## Calculated effective hole mass and band gap: crystals that contain magnesium

This table covers 10 crystals that contain magnesium. For each crystal it gives effective hole mass and band gap, as calculated with TASK in VASP. The structures used here come from an earlier relaxation with HSE06.

```
crystal,structure,hole mass (mₑ),band gap (eV)
Ca2Mg4Se3S3,P2/c,0.6,3.7
CaMg2S3,P-3m1,0.6,4.1
MgAlNO,Pmc2_1,1.5,4.7
MgNiO3,R-3,4.7,1.6
CaMg2Se3,P-3m1,0.5,3.8
MgGeS3,R-3,0.7,1.7
MgZnSe2,R3m,0.5,3.3
MgZn2P2,P-3m1,0.4,1.7
Ca2Mg4Se3S3,P2/m,0.5,3.9
MgSe,wurtzite,0.7,5.1
```

The effective hole mass does not follow the band gap in any clear way here. The band gap ranges from 1.6 eV for MgNiO3 to 5.1 eV for MgSe.